The table below lists density and mean nearest-neighbour distance for 9 crystals of space group R-3. All values were calculated with PW91 in VASP.

```
crystal    density (g/cm³)  mean nearest-neighbour distance (Å)
BaSnB2O6               4.7                                1.590
CaSnB2O6               4.0                                1.557
LiNbF6                 2.8                                1.934
Ba2LaRuO6              6.3                                2.182
CoCu5Sn6               8.0                                2.573
MnWF6                  4.5                                1.998
MgSnB2O6               4.4                                1.531
C                      3.5                                1.496
SrSnB2O6               4.4                                1.573
```

Crystals with a larger mean nearest-neighbour distance tend to have a higher density as well. The trend does not hold for LiNbF6 and MgSnB2O6. Although LiNbF6 has the larger mean nearest-neighbour distance (1.934 Å versus 1.531 Å), its density of 2.8 g/cm³ is lower than the 4.4 g/cm³ of MgSnB2O6. Down a single group of the periodic table, the density goes up and down: MgSnB2O6 4.4 g/cm³, CaSnB2O6 4.0 g/cm³, SrSnB2O6 4.4 g/cm³, BaSnB2O6 4.7 g/cm³. Among these crystals, CoCu5Sn6 has the highest density (8.0 g/cm³) and LiNbF6 the lowest (2.8 g/cm³).